**Results for crystals that contain tellurium: band gaps**

For this sheet I ran r2SCAN calculations in the unnamed plane-wave code on 9 crystals that contain tellurium. The table gives the resulting band gaps. The geometries come from a prior relaxation with LDA. The mean atomic mass is not a result of my calculations. It follows directly from the formula.

```
crystal       structure  mean atomic mass (u)  band gap (eV)
Ge2Pb2Te3Se3         Cm                117.94           0.00
TeSe5                P1                 87.08           0.36
CoPdTe4            P2/m                112.63           0.00
MgSnTeS             R3m                 75.67           0.31
SnTe2             Fd-3m                124.64           0.00
ZnNiTe2             R3m                 94.82           0.00
Te2Se                C2                111.39           0.22
TeSe2                C2                 95.18           0.26
MnZnTe2             R3m                 93.88           0.39
```

- For ZnNiTe2 the mean atomic mass is 94.82 u, for TeSe2 it is 95.18 u, nearly the same value. The band gap, in contrast, is 0.00 eV for ZnNiTe2 and 0.26 eV for TeSe2.
- The mean atomic mass and the band gap tend to move in opposite directions: where the mean atomic mass is higher, the band gap is mostly smaller.
- The tendency does not hold for Te2Se and ZnNiTe2: although the mean atomic mass of Te2Se (111.39 u) is higher than that of ZnNiTe2 (94.82 u), the band gap of Te2Se (0.22 eV) is larger than that of ZnNiTe2 (0.00 eV).